The Fermi velocity and net spin moment per atom in this table belong to 11 crystals that contain nickel and result from calculations with revTPSS in VASP 6.6.1. All calculations use geometries relaxed beforehand with PBE. The mean atomic mass is not a result of the calculations. It follows directly from the formula.

```
crystal           mean Fermi velocity (×10⁵ m/s)  mean atomic mass (u)  net moment per atom (μB)
Al2CoNi (P4/mmm)                            5.54                    43                     0.154
AlCoNi (P3m1)                               2.82                    48                     0.506
FeNi (WC type)                              3.41                    57                     1.659
Fe2CoNi (P-6m2)                             2.37                    57                     1.865
MnCoNi (P3m1)                               2.14                    58                     1.655
FeCoNi (P3m1)                               2.99                    58                     1.673
FeCoNi (I4mm)                               2.78                    58                     1.712
FeCo2Ni (P4mm)                              3.57                    58                     1.668
NiCu (C2/m)                                 2.45                    61                     0.125
Co2NiAg (P4mm)                              3.09                    71                     1.018
NiPdPt2 (Pmmm)                              2.91                   139                     0.438
```

Knowing the Fermi velocity of a crystal here tells you little about its net spin moment per atom. The Fermi velocity is 2.82 ×10⁵ m/s for AlCoNi and 2.78 ×10⁵ m/s for FeCoNi (I4mm), almost equal. The net spin moment per atom, however, is 0.506 μB for AlCoNi and 1.712 μB for FeCoNi (I4mm).